This table holds calculated distance to the site's neighbours, change in volume per atom and maximum gap near the Fermi level for 6 point defects in crystals that contain tungsten. I ran the calculations in tblite at the GFN1-xTB level.

```
crystal	crystal structure	defect	mean distance to neighbours (Å)	change in volume (%)	max. gap near the Fermi level (eV)
WS2	P6_3/mmc	Cl-doped, +2.4% biaxial strain in the (0001) plane, cell of 24 atoms	2.6188	0.6	1.2
WSe2	P6_3/mmc	Te-doped, cell of 24 atoms	2.7110	0.2	1.1
WSeS	P-6m2	Mo-doped, cell of 36 atoms	2.5354	0.0	0.8
WMoSe4	P-6m2	Te-doped, cell of 24 atoms	2.7337	-0.1	1.0
WMoS4	P-6m2	11.1% V	2.3627	-1.0	0.7
WMoSe2S2	P3m1	Cr-doped, cell of 24 atoms	2.4001	-1.8	0.7
```

The change in volume per atom tends to grow with the maximum gap near the Fermi level, with some exceptions. One deviation concerns Te-doped WMoSe4 and Mo-doped WSeS: with 1.0 eV against 0.8 eV, Te-doped WMoSe4 has the larger maximum gap near the Fermi level, yet its change in volume per atom, -0.1 %, is smaller than the 0.0 % of Mo-doped WSeS. Separating out the 3 crystals that contain molybdenum gives a mean maximum gap near the Fermi level of 0.8 eV for them and 1.0 eV for the rest.